The table we put together listed the volume per atom and effective hole mass of 9 crystals that contain boron, all calculated with PBE in VASP 6.6.1.

| crystal | structure | volume per atom (Å³) | hole mass (mₑ) |
|---|---|---|---|
| Y2ScBN4 | Cm | 17.4 | 1.788 |
| B5P4N | R3m | 10.6 | 0.337 |
| Ga3BAs4 | P-43m | 21.0 | 0.110 |
| ScAl2BN4 | P3m1 | 10.5 | 1.025 |
| RbZn2BBr2O3 | R32 | 24.4 | 2.143 |
| Al4GaBN6 | Cm | 10.0 | 0.785 |
| KBe2BO3F2 | R32 | 12.4 | 2.674 |
| Al4BP5 | Cm | 18.8 | 0.336 |
| Al2GaBP4 | Pm | 18.4 | 0.373 |

For volume per atom, the range ran from 10.0 Å³ for Al4GaBN6 up to 24.4 Å³ for RbZn2BBr2O3. Knowing the volume per atom of a crystal in this set told us little about its effective hole mass. Averaged over the 4 crystals that contain nitrogen, the volume per atom came to 12.1 Å³, and over the rest to 19.0 Å³. Volumes from PBE are usually a bit larger than measured ones, and the densities correspondingly a bit too low.